Computed net spin moment per atom and degree of spin polarisation near the Fermi level in crystals that contain tin

Below are 13 crystals that contain tin. Their net spin moment per atom and degree of spin polarisation near the Fermi level come from LDA calculations run in FLEUR MaX-R8.1. All structures used here come from an earlier relaxation with PBEsol. The mean atomic mass is not a calculated result. It follows directly from the formula.

```
crystal      structure  net moment per atom (μB)  mean atomic mass (u)  degree of spin polarisation (%)
VSnS4             Cmmm                     0.153                  49.6                             54.0
Sr2RuSnO6         I4/m                     0.200                  49.1                             92.7
NbFeSn2O6       P4/mmm                     0.245                  48.2                             64.5
Co3Au3Sn2        P-6m2                     0.278                 125.6                             42.6
MnCo3Sn3Pb          R3                     0.313                  99.4                             54.5
Co3Au3Sn2         R-3m                     0.380                 125.6                             52.7
MnWSn         P6_3/mmc                     0.708                 119.2                              9.2
Mn2CuSn           Ama2                     0.993                  73.0                             11.2
MnAg2Sn        Heusler                     1.002                  97.3                             36.0
MnRh2Sn        Heusler                     1.143                  94.9                              6.4
MnFeSn        P6_3/mmc                     1.237                  76.5                             23.7
Mn3Co3Sn2        P-4m2                     1.333                  72.4                             31.5
GdSn3       Cu3Au type                     1.681                 128.3                             34.1
```

Of the crystals in the table, Sr2RuSnO6 has the highest degree of spin polarisation near the Fermi level, 92.7 %, and MnRh2Sn the lowest, 6.4 %. In most cases a crystal whose net spin moment per atom is larger than another's has a degree of spin polarisation near the Fermi level that is lower. One case against the tendency: GdSn3 has a net spin moment per atom of 1.681 μB and MnWSn one of 0.708 μB, but the degree of spin polarisation near the Fermi level of GdSn3 (34.1 %) is higher than that of MnWSn (9.2 %). Split by whether they contain manganese, the crystals give mean degrees of spin polarisation near the Fermi level of 24.6 % (the 7 that do) and 56.8 % (the rest).